This page collects the electron affinity, surface energy and minimum direct gap of 10 films that contain zinc, as calculated with r2SCAN in the unnamed code.

```
crystal             crystal structure    film  electron affinity (eV)  surface energy (J/m²)  minimum direct gap (eV)
ZnO(100)                     P4_2/mnm  11.0 Å                    4.34                  0.767                    1.405
ZnAl4As4Se(11-20)                 R3m   8.0 Å                    4.02                  0.762                    1.763
Zn4TeSe2S(100)                  I-42m   8.5 Å                    3.83                  0.913                    0.979
MgZn2N2(10-11)                  P-3m1   7.7 Å                    3.32                  1.148                    0.734
Zn2Cd3Te3S2(11-20)                R3m   4.3 Å                    3.24                  0.188                    2.624
MgZnSe2(11-20)                   P3m1   6.2 Å                    3.16                  0.452                    3.054
Zn2CdTe3(100)                   I-4m2   4.4 Å                    3.09                  0.244                    2.435
Zn2BeSe2S(11-20)                 P3m1   3.8 Å                    2.81                  0.258                    3.622
BaSrZn2S2O2(010)                 Amm2   5.8 Å                    2.49                  0.819                    2.444
Mg4ZnO5(010)                     Immm   6.3 Å                    1.78                  1.041                    3.284
```

In this set, MgZn2N2(10-11) has the smallest minimum direct gap, at 0.734 eV, and Zn2BeSe2S(11-20) the largest minimum direct gap, at 3.622 eV. Crystals with a larger minimum direct gap mostly show a smaller electron affinity, with some exceptions. Comparing ZnO(100) and MgZn2N2(10-11) shows an exception. The minimum direct gap is larger for ZnO(100) (1.405 eV) than for MgZn2N2(10-11) (0.734 eV). The electron affinity, however, is larger for ZnO(100) (4.34 eV) than for MgZn2N2(10-11) (3.32 eV).